We used UPET 0.3.1 with PET-OMat-S to calculate the volume per atom and density of 11 crystals of space group R-3c. The table shows what came out. The mean atomic mass column is simply worked out from each formula.

| crystal | volume per atom (Å³) | mean atomic mass (u) | density (g/cm³) |
|---|---|---|---|
| Al5Ir | 15.21 | 54.52 | 5.95 |
| TaCuO3 | 11.28 | 58.50 | 8.61 |
| MnBO3 | 9.39 | 22.75 | 4.02 |
| InBr3 | 31.44 | 88.63 | 4.68 |
| LiNbO3 | 11.06 | 29.57 | 4.44 |
| GaF3 | 12.46 | 31.68 | 4.22 |
| AlF3 | 11.58 | 20.99 | 3.01 |
| AlInO3 | 10.29 | 37.96 | 6.12 |
| Sr3MgPtO6 | 13.95 | 52.57 | 6.26 |
| Zr3N2 | 14.54 | 60.34 | 6.89 |
| InF3 | 16.18 | 42.95 | 4.41 |

Of all the crystals in the table, InBr3 has the largest volume per atom (31.44 Å³) and MnBO3 the smallest (9.39 Å³). Most of the time, the crystals whose mean atomic mass is higher are also the ones whose volume per atom is larger. One case that goes against this is TaCuO3 compared with InF3. With a mean atomic mass of 58.50 u against 42.95 u, TaCuO3 has the higher mean atomic mass, but its volume per atom of 11.28 Å³ is smaller than the 16.18 Å³ of InF3. The 3 crystals that contain indium have a mean volume per atom of 19.30 Å³, compared with 12.43 Å³ for the others.